In this round I calculated formation energy, minimum direct gap and mean nearest-neighbour distance for 11 crystals of space group Pmma using VASP 6.6.1 with r2SCAN, and I list the values here.

| crystal | formation energy (eV/atom) | minimum direct gap (eV) | mean nearest-neighbour distance (Å) |
|---|---|---|---|
| LaTiNO2 | -3.020 | 1.137 | 2.082 |
| ZnCdSnO4 | -1.638 | 1.151 | 2.035 |
| YHfNO2 | -2.888 | 1.474 | 2.086 |
| LuZrNO2 | -2.622 | 1.664 | 2.084 |
| LaHfNO2 | -3.099 | 1.703 | 2.149 |
| Ba2SO | -2.469 | 1.732 | 2.877 |
| LaZrNO2 | -2.978 | 1.741 | 2.157 |
| ZrTiO4 | -3.538 | 2.643 | 1.988 |
| TiSiO4 | -3.110 | 3.847 | 1.675 |
| ZrSiO4 | -3.192 | 4.678 | 1.723 |
| HfSiO4 | -3.254 | 4.847 | 1.714 |

Among these results, ZrTiO4 has the lowest formation energy (-3.538 eV/atom) and ZnCdSnO4 the highest formation energy (-1.638 eV/atom). As far as I can see, the minimum direct gap tends to run against the formation energy: where the formation energy is higher, the minimum direct gap is usually smaller. The trend fails for Ba2SO and LaTiNO2. Ba2SO leads in formation energy, -2.469 eV/atom to -3.020 eV/atom, and yet its minimum direct gap of 1.732 eV is larger than the 1.137 eV of LaTiNO2. I split the table: the mean formation energy is -3.223 eV/atom for the 3 crystals that contain titanium and -2.768 eV/atom for the remaining ones.